# Calculated maximum atomic spin moment, Fermi velocity and degree of spin polarisation near the Fermi level of crystals that contain iron

The table lists the maximum atomic spin moment, Fermi velocity and degree of spin polarisation near the Fermi level of 8 crystals that contain iron. All values were calculated with LDA in FLEUR MaX-R8.1. The geometries used here come from an earlier relaxation with PBEsol.

<table>
<tr><th>crystal</th><th>structure</th><th>max. spin moment of an atom (μB)</th><th>mean Fermi velocity (×10⁵ m/s)</th><th>degree of spin polarisation (%)</th></tr>
<tr><td>MnFe2Co</td><td>P4/mmm</td><td>2.10</td><td>2.04</td><td>0.02</td></tr>
<tr><td>Fe2PdRu</td><td>Pmmm</td><td>1.96</td><td>2.65</td><td>8.56</td></tr>
<tr><td>MnFeNiPt</td><td>P4mm</td><td>3.03</td><td>2.65</td><td>9.64</td></tr>
<tr><td>VFeRu2</td><td>Heusler</td><td>2.72</td><td>2.95</td><td>12.15</td></tr>
<tr><td>TaFeRu2</td><td>Heusler</td><td>3.04</td><td>2.96</td><td>13.23</td></tr>
<tr><td>FeB2</td><td>P6/mmm</td><td>0.47</td><td>3.18</td><td>33.62</td></tr>
<tr><td>Nb2MnFe</td><td>P4/mmm</td><td>0.79</td><td>3.19</td><td>43.17</td></tr>
<tr><td>MnAl2Fe</td><td>P4/mmm</td><td>2.03</td><td>2.68</td><td>44.97</td></tr>
</table>

Nb2MnFe shows the highest Fermi velocity in the table, with 3.19 ×10⁵ m/s. MnFe2Co lies at the other end, with 2.04 ×10⁵ m/s. Crystals with a higher degree of spin polarisation near the Fermi level tend to have a higher Fermi velocity. A counterexample is found in MnAl2Fe and TaFeRu2. With 44.97 % against 13.23 %, MnAl2Fe has the higher degree of spin polarisation near the Fermi level. With 2.68 ×10⁵ m/s against 2.96 ×10⁵ m/s, its Fermi velocity is still lower than that of TaFeRu2.